Here you find calculated maximum atomic spin moment and Young's modulus for 16 crystals that contain nickel. The method is PBEsol, and the program is VASP.

```
crystal	max. spin moment of an atom (μB)	Young's modulus (GPa)
Sr2NiMoO6 (Fm-3m)	1.55	199.7
Mn2NiPt (P4/mmm)	3.45	188.3
GdNiSb (half-Heusler)	6.81	144.5
MnCoNiPd (Pmm2)	3.35	217.6
SrNi2O6 (P-31m)	0.30	102.7
MgNiF4 (Cmmm)	1.69	121.9
Ni7Sb (Fm-3m)	0.50	207.9
MgNi2O3 (P-3m1)	1.56	243.8
NiIr3 (Cu3Au type)	0.62	437.1
Sr3NiO4 (Pm-3m)	1.48	138.4
NiPd (P-3m1)	0.79	163.3
NiP2O6 (P-31m)	1.63	319.4
Fe2CoNi (Pmmm)	2.48	201.1
FeNi2Pt (Pmma)	2.97	265.2
CaCoNiGe2 (I-4m2)	0.55	133.0
Co2NiSn (P4/mmm)	1.01	218.4
```

Plot Young's modulus against maximum atomic spin moment for these crystals. The points show no clear pattern. NiIr3 has the highest Young's modulus in the table, with 437.1 GPa. SrNi2O6 has the lowest Young's modulus, with 102.7 GPa. Group the crystals by whether they contain strontium. The 3 that do have a mean Young's modulus of 146.9 GPa. Those that do not have a mean of 220.1 GPa. Keep in mind that some of these crystals exist only on paper. Calculations like these cannot tell whether all of them can be made.